What follows is a table of 7 films with (0001) faces. The work function and density of states near the Fermi level given for each were calculated in Quantum ESPRESSO with PBE. All crystal structures were first relaxed with a different method, namely PBEsol, and then used in these calculations.

```
crystal,crystal structure,film,work function (eV),DOS within 0.2 eV of the Fermi level (states/eV per atom)
In3Ni2(0001),–,"10 Å, In at the surface",4.04,0.5
W4Mo(0001),R-3m,18.2 Å,4.12,0.5
TaNbSi4(0001),–,"9 Å, Ta at the surface",4.14,0.8
Al2Ag3(0001),–,"12 Å, Al at the surface",4.19,0.3
Zr3Hf(0001),P6_3/mmc,10.2 Å,4.25,1.5
Ti(0001),hcp,6.9 Å,4.49,2.1
Ru3Mo(0001),P6_3/mmc,8.6 Å,4.68,1.0
```

The largest work function in the table belongs to Ru3Mo(0001) (4.68 eV), the smallest to In3Ni2(0001) (4.04 eV). A higher density of states near the Fermi level mostly goes together with a larger work function in this table, although some crystals depart from this. Compare In3Ni2(0001) with Al2Ag3(0001). The density of states near the Fermi level is 0.5 states/eV per atom for In3Ni2(0001) and 0.3 states/eV per atom for Al2Ag3(0001), so that of In3Ni2(0001) is higher. Even so, the work function of In3Ni2(0001), 4.04 eV, is smaller than that of Al2Ag3(0001), 4.19 eV.